The table lists 12 crystals with the bcc structure. For each, it gives the Fermi velocity and lattice parameter a. The values were calculated with MS2 in VASP.

| crystal | mean Fermi velocity (×10⁵ m/s) | a (Å) |
|---|---|---|
| Au | 14.303 | 3.2373 |
| Sb | 15.145 | 3.7102 |
| Ti | 2.970 | 3.2384 |
| Mg | 11.416 | 3.5605 |
| Ta | 6.187 | 3.2796 |
| As | 15.408 | 3.2926 |
| Bi | 14.170 | 3.9054 |
| La | 3.107 | 4.1731 |
| W | 8.325 | 3.1573 |
| Mo | 8.136 | 3.1467 |
| V | 3.995 | 2.9733 |
| Sc | 2.295 | 3.6940 |

In these crystals, the Fermi velocity did not follow the lattice parameter a in any clear way. Sb and Sc had nearly the same lattice parameter a, 3.7102 Å and 3.6940 Å. Their Fermi velocity differed clearly: 15.145 ×10⁵ m/s against 2.295 ×10⁵ m/s. La had the largest lattice parameter a in the table, 4.1731 Å. V had the smallest, 2.9733 Å.